Calculations with MS2 in VASP have now been completed for 13 crystals that contain tin, and the table presents the resulting density and volume per atom.

| crystal | density (g/cm³) | volume per atom (Å³) |
|---|---|---|
| Sr6SnPbO2 (Fm-3m) | 5.329 | 27.5 |
| SnO2 (P4_2/mnm) | 6.880 | 12.1 |
| SnO2 (fluorite) | 7.721 | 10.8 |
| InAu6Sn (Fm-3m) | 16.336 | 18.0 |
| GeSnO4 (I-4m2) | 5.808 | 12.2 |
| SnPb3 (I-42d) | 10.288 | 29.9 |
| SiGe6Sn5 (P3m1) | 5.350 | 27.4 |
| CaSn2PbO6 (P4/mmm) | 7.295 | 13.2 |
| ThRu2Sn2 (I4/mmm) | 10.579 | 21.1 |
| HfSnO4 (Cmmm) | 8.151 | 12.3 |
| TaAlSn2O6 (P4/mmm) | 7.550 | 11.9 |
| AgSn2 (fluorite) | 7.758 | 24.6 |
| SnC (zinc blende) | 6.781 | 16.0 |

The values of volume per atom and density do not appear to be related in any systematic way here. Density equals the mean atomic mass over the volume per atom. When these are expressed in u and Å³, multiplication by 1.6605 converts the result to g/cm³. The 7 crystals that contain oxygen have a mean volume per atom of 14.3 Å³, compared with 22.8 Å³ for the others.